Summary of density, band gap, lattice parameter a and effective electron mass for crystals of space group I4/mcm that contain oxygen

The density, band gap, lattice parameter a and effective electron mass of 10 crystals of space group I4/mcm that contain oxygen were calculated with VASP at the r2SCAN level and are collected in the table.

\begin{tabular}{lrrrr}
\hline
crystal & density (g/cm³) & band gap (eV) & a (Å) & electron mass (mₑ) \\
\hline
CdTiO3 & 6.21 & 2.297 & 5.386 & 0.336 \\
K3SeO4F & 3.06 & 4.840 & 7.276 & 0.673 \\
Na3SeO4F & 3.36 & 4.380 & 6.469 & 0.617 \\
GaBiO3 & 9.38 & 1.761 & 5.425 & 0.264 \\
TiZnO3 & 5.13 & 2.094 & 5.321 & 0.322 \\
CaZrO3 & 4.50 & 4.289 & 5.662 & 0.844 \\
ZrZnO3 & 5.46 & 1.090 & 5.618 & 0.280 \\
BaZrO3 & 6.17 & 3.727 & 5.946 & 0.518 \\
LaAlO3 & 6.53 & 4.060 & 5.349 & 0.558 \\
ZnSnO3 & 6.55 & 1.125 & 5.525 & 0.187 \\
\hline
\end{tabular}

The density ranges from 3.06 g/cm³ for K3SeO4F to 9.38 g/cm³ for GaBiO3. In most cases a crystal with a larger effective electron mass has a lower density. One exception is LaAlO3, whose effective electron mass of 0.558 mₑ is larger than the 0.322 mₑ of TiZnO3, whilst its density, 6.53 g/cm³, is higher than 5.13 g/cm³.